**Table of lattice parameter a, formation energy and band gap on the k-point mesh for crystals of space group P-31c that contain fluorine**

Here are 15 crystals of space group P-31c that contain fluorine with their lattice parameter a, formation energy and band gap on the k-point mesh, calculated with PBE+U using VASP. A gap below 0.1 eV counts as zero. As for the mean atomic mass, that is taken from the formula rather than calculated.

```
crystal	a (Å)	mean atomic mass (u)	formation energy (eV/atom)	gap on the k-point mesh (eV)
FeAgPbF6	5.86	53.88	-2.36	2.17
FeAgHgF6	5.65	53.14	-2.00	1.00
BaVAgF6	5.94	45.57	-3.13	2.46
AlTlNiF6	5.57	44.89	-2.81	3.93
CdNiAgF6	5.53	43.66	-2.04	0.00
LiCrPbF6	5.30	42.24	-3.00	3.73
CdFeCuF6	5.42	38.42	-2.25	0.15
BaLiFeF6	5.34	34.90	-3.35	4.10
LiCdNiF6	5.15	32.45	-2.42	2.32
MnCoCuF6	5.25	32.38	-2.36	0.00
LiCdFeF6	5.20	32.13	-2.75	4.00
CaCrCuF6	5.45	29.96	-3.01	0.45
CaMgCoF6	5.29	26.37	-3.49	3.63
LiCrCoF6	5.07	25.76	-2.86	3.53
CaLiFeF6	5.19	24.09	-3.34	4.17
```

Where the lattice parameter a is larger, the mean atomic mass tends to be higher too. Against this, CaMgCoF6 has a larger lattice parameter a than LiCdNiF6 (5.29 Å against 5.15 Å), while its mean atomic mass is lower: 26.37 u against 32.45 u. With 5.30 Å for LiCrPbF6 and 5.29 Å for CaMgCoF6, the lattice parameter a is close, but the mean atomic mass comes out at 42.24 u and 26.37 u respectively. The 4 crystals that contain silver have a mean lattice parameter a of 5.75 Å, and the others one of 5.29 Å.